Below are the maximum gap near the Fermi level and change in volume per atom of 20 point defects in crystals that contain arsenic, all calculated with PBEsol in GPAW 26.7.0.

| crystal | crystal structure | defect | max. gap near the Fermi level (eV) | change in volume (%) |
|---|---|---|---|---|
| GaAlAs2 | Cm | Ge-doped, cell of 24 atoms | 0.591 | 0.35 |
| AlInAsP | R3m | Zn-doped, cell of 28 atoms | 1.250 | −1.83 |
| GaAs | I-4m2 | Zn-doped, −3% biaxial strain in the (001) plane, cell of 32 atoms | 0.508 | −0.15 |
| Al2AsP | R3m | Ge-doped, +0.5% biaxial strain in the (0001) plane, cell of 28 atoms | 1.305 | −0.15 |
| Al4AsP3 | R3m | S-doped, cell of 32 atoms | 1.304 | −1.23 |
| Al2GaAs3 | Imm2 | 25% Si | 0.844 | −0.66 |
| Al2SbAs | P-4m2 | P-doped, cell of 32 atoms | 0.645 | −0.71 |
| SrCaAsI | Pmm2 | 25% Ag, +1% biaxial strain in the (001) plane | 0.769 | −1.29 |
| GaAl3As4 | P-43m | Be-doped, cell of 32 atoms | 1.293 | −1.79 |
| AlAs | wurtzite | Te-doped, cell of 36 atoms | 1.497 | 1.43 |
| MgSiAs2 | I-42d | Ga-doped, cell of 32 atoms | 1.071 | 0.76 |
| AlGa3Sb2As2 | P-4m2 | Zn-doped, cell of 32 atoms | 0.242 | −0.56 |
| Al2InAsP2 | P3m1 | Se-doped, cell of 24 atoms | 1.075 | 0.94 |
| Al3SbAs2 | P3m1 | Si-doped, cell of 24 atoms | 0.442 | −2.28 |
| AlInAs2 | P-4m2 | Ge-doped, cell of 32 atoms | 0.323 | 0.94 |
| CdAs2 | I4_122 | Sb-doped, cell of 24 atoms | 0.226 | 1.37 |
| Al4SbAs2P | Pm | Ge-doped, cell of 32 atoms | 0.589 | −1.40 |
| AlGa5As6 | P3m1 | Si-doped, cell of 36 atoms | 0.220 | 0.15 |
| Al3In3AsP5 | P3m1 | Sn-doped, cell of 48 atoms | 0.612 | 0.25 |
| Ga5BAs6 | Pmm2 | Sb-doped, cell of 24 atoms | 0.232 | 1.95 |

I can't see any clear relation between the change in volume per atom and the maximum gap near the Fermi level in this table. Averaged over the 6 crystals that contain phosphorus, the maximum gap near the Fermi level comes to 1.022 eV. For the rest it is 0.636 eV.